Here are 19 crystals that contain sodium. The columns show band gaps. These are calculated values. The method is SCAN, and the program is VASP 6.6.1. The geometries were not relaxed in this step. They had been relaxed with r2SCAN before. The atomic mass column needs no calculation. The formula fixes it.

| crystal | structure | mean atomic mass (u) | band gap (eV) |
|---|---|---|---|
| NaLiO2 | P6_3/mmc | 15.5 | 2.81 |
| Na4ReSN2 | P4/mmm | 42.3 | 0.00 |
| BaNaZrBiO6 | P4/nmm | 55.7 | 1.89 |
| Na3YCl6 | R-3 | 37.1 | 5.88 |
| Na3Sb | Pmm2 | 47.7 | 0.00 |
| Na4OsSN2 | P4/mmm | 42.8 | 0.00 |
| NaLaTe2 | R-3m | 104.3 | 1.82 |
| Rb5NaSe3 | P-62m | 76.4 | 1.47 |
| NaLiSe2 | P6_3/mmc | 47.0 | 0.78 |
| Na4MnSN2 | P4/mmm | 25.9 | 0.00 |
| K5NaSe3 | P-62m | 50.6 | 1.58 |
| Na2PtC2 | P-3m1 | 53.0 | 0.42 |
| NaAuO2 | C2/m | 63.0 | 1.70 |
| NaLuRhSb | P-43m | 105.7 | 0.00 |
| NaHf2AlO6 | P4/mmm | 50.3 | 0.31 |
| NaLiH2S2 | Pm | 16.0 | 3.81 |
| Na4SrCS | P-6m2 | 32.0 | 0.00 |
| NaLaPb2O6 | P4/mmm | 67.2 | 0.00 |
| K3NaCrCl6 | R-3m | 36.8 | 0.00 |

There is no clear trend between the mean atomic mass and the band gap. High and low values are mixed. A similar mean atomic mass does not mean a similar band gap. Na3YCl6 has 37.1 u and K3NaCrCl6 has 36.8 u. Yet their band gap values are 5.88 eV and 0.00 eV. Split the table into two groups. The 3 crystals that contain lithium have a mean band gap of 2.47 eV. The rest average 0.94 eV.